# Table of substitution energy, change in volume per atom and distance to the site's neighbours for point defects in crystals that contain hydrogen

Below are 7 point defects in crystals that contain hydrogen with their substitution energy, change in volume per atom and distance to the site's neighbours. All values were calculated with PET-OMat-S using UPET.

| crystal | crystal structure | defect | substitution energy (eV) | change in volume (%) | mean distance to neighbours (Å) |
|---|---|---|---|---|---|
| CdSiH6 | R-3 | Ga-doped, cell of 32 atoms | 1.1 | 1.86 | 1.7453 |
| YHSe | P-6m2 | Hf-doped, +0.5% biaxial strain in the (0001) plane, cell of 24 atoms | 2.0 | -1.19 | 2.0327 |
| TiNbH4 | R-3m | Zr-doped, cell of 24 atoms | -0.1 | 3.24 | 2.0439 |
| NaH | rock salt | Sn-doped, cell of 32 atoms | 2.8 | 4.33 | 2.4210 |
| CaH2 | Pnma | Ba-doped, cell of 24 atoms | 0.7 | 7.13 | 2.6153 |
| KCuH3 | I4/mcm | Ba-doped, cell of 40 atoms | -1.4 | 0.70 | 2.7691 |
| K2PH4N | Pm | Rb-doped, cell of 32 atoms | 0.0 | 1.69 | 3.3977 |

Ba-doped CaH2 comes out on top for change in volume per atom with 7.13 %, while Hf-doped YHSe sits at the bottom with -1.19 %. Knowing the change in volume per atom of a crystal here doesn't tell you much about its substitution energy. These are neutral defects, with energies given for exchange of atoms with the pure elements.